Here 12 crystals of space group I4mm are listed with Young's modulus and minimum optical phonon frequency. These values were calculated in VASP 6.6.1 with PBE.

| crystal | Young's modulus (GPa) | min. optical phonon at Γ (cm⁻¹) |
|---|---|---|
| MoSiGe | 351.5 | 193 |
| WSiGe | 367.1 | 177 |
| Al3NiRu | 216.2 | 148 |
| FeCoNi | 164.5 | 148 |
| HfTaNbC3 | 496.6 | 140 |
| ScAlGaN3 | 348.5 | 117 |
| NaYZnN2 | 111.8 | 116 |
| YbNi2SiGe | 119.5 | 105 |
| SrTi2PbO6 | 106.8 | 75 |
| Ca4BiAsO | 80.4 | 71 |
| Ca4BiSbO | 71.8 | 66 |
| BaLaGaO4 | 135.6 | 59 |

The table shows a tendency. As the Young's modulus grows, the minimum optical phonon frequency mostly grows as well. One exception is BaLaGaO4. Its Young's modulus of 135.6 GPa exceeds the 106.8 GPa of SrTi2PbO6. Its minimum optical phonon frequency, 59 cm⁻¹, is nevertheless lower than the 75 cm⁻¹ of SrTi2PbO6.

The Young's modulus is highest for HfTaNbC3 (496.6 GPa). It is lowest for Ca4BiSbO (71.8 GPa). Compare MoSiGe and ScAlGaN3. Their Young's modulus is almost equal: 351.5 GPa and 348.5 GPa. Their minimum optical phonon frequency is not: 193 cm⁻¹ and 117 cm⁻¹.